## Crystals of space group I-4: density and band gap

We calculated the density and band gap of 17 crystals of space group I-4 with r2SCAN. The calculations were run in VASP. The results are in the table. The mean atomic mass is not a calculated result. It follows from the formula.

\begin{tabular}{lrrr}
\hline
crystal & density (g/cm³) & band gap (eV) & mean atomic mass (u) \\
\hline
LiSiBO4 & 2.77 & 7.431 & 15.7 \\
BaCaGe2H4O8 & 4.10 & 4.839 & 28.4 \\
Si5GeN8 & 3.93 & 4.253 & 23.2 \\
Hf2TaAlO8 & 9.20 & 3.946 & 57.7 \\
Sc2TaNbO8 & 6.21 & 3.850 & 41.0 \\
ZrHf2TiO8 & 7.94 & 3.832 & 52.0 \\
ZnAlGaO4 & 4.31 & 3.268 & 32.3 \\
Ti2SiGeO8 & 4.89 & 2.952 & 27.0 \\
BeAg2SiS4 & 4.14 & 2.694 & 47.6 \\
ScAlCdTe4 & 4.71 & 1.511 & 99.2 \\
ZrCuAgHgS4 & 5.35 & 0.762 & 73.9 \\
AlInCuAuTe4 & 6.27 & 0.602 & 114.1 \\
Zn2SiSnSb4 & 5.38 & 0.550 & 95.6 \\
BeCu2SnSe4 & 5.49 & 0.491 & 71.3 \\
Cu2HgGeS4 & 5.49 & 0.413 & 66.1 \\
W2SiGeO8 & 8.07 & 0.000 & 49.7 \\
Be2GeSnBi4 & 7.35 & 0.000 & 130.7 \\
\hline
\end{tabular}

3 crystals in the table contain tin. Their mean band gap is 0.347 eV. The other crystals have a mean band gap of 2.882 eV. Crystals with a higher mean atomic mass mostly have a smaller band gap. This is a trend, not a strict rule. The trend does not hold for ScAlCdTe4 and W2SiGeO8. ScAlCdTe4 has a mean atomic mass of 99.2 u and W2SiGeO8 one of 49.7 u. Still, the band gap of ScAlCdTe4 is larger: 1.511 eV against 0.000 eV.